The values in the following table are the maximum atomic spin moments of 11 crystals that contain holmium. I obtained them from PBE calculations carried out in FLEUR. The structures used here had been relaxed beforehand with PBEsol, not with the method of the calculations themselves. The mean atomic mass in the table is not a result of the calculations. It follows directly from the formula.

| crystal | mean atomic mass (u) | max. spin moment of an atom (μB) |
|---|---|---|
| HoN (rock salt) | 89.5 | 3.876 |
| Ho3YN4 (Pm-3m) | 80.0 | 3.869 |
| HoYN2 (P4/mmm) | 70.5 | 3.864 |
| HoY3N4 (Pm-3m) | 61.0 | 3.862 |
| Ho2SO2 (P-3m1) | 78.8 | 3.835 |
| Ho2SeO2 (P-3m1) | 88.2 | 3.813 |
| HoP (rock salt) | 98.0 | 3.787 |
| HoAs (rock salt) | 119.9 | 3.738 |
| Ho2TeO2 (P-3m1) | 97.9 | 3.716 |
| CaHoPd2 (Heusler) | 104.5 | 3.599 |
| HoOs2Sn2 (I4/mmm) | 156.6 | 3.521 |

On the whole, the maximum atomic spin moment is smaller where the mean atomic mass is higher. Compare HoN and HoY3N4. Although the mean atomic mass of HoN (89.5 u) is higher than that of HoY3N4 (61.0 u), the maximum atomic spin moment of HoN (3.876 μB) is larger than that of HoY3N4 (3.862 μB). I find the largest maximum atomic spin moment for HoN and the smallest for HoOs2Sn2, at 3.876 μB and 3.521 μB respectively.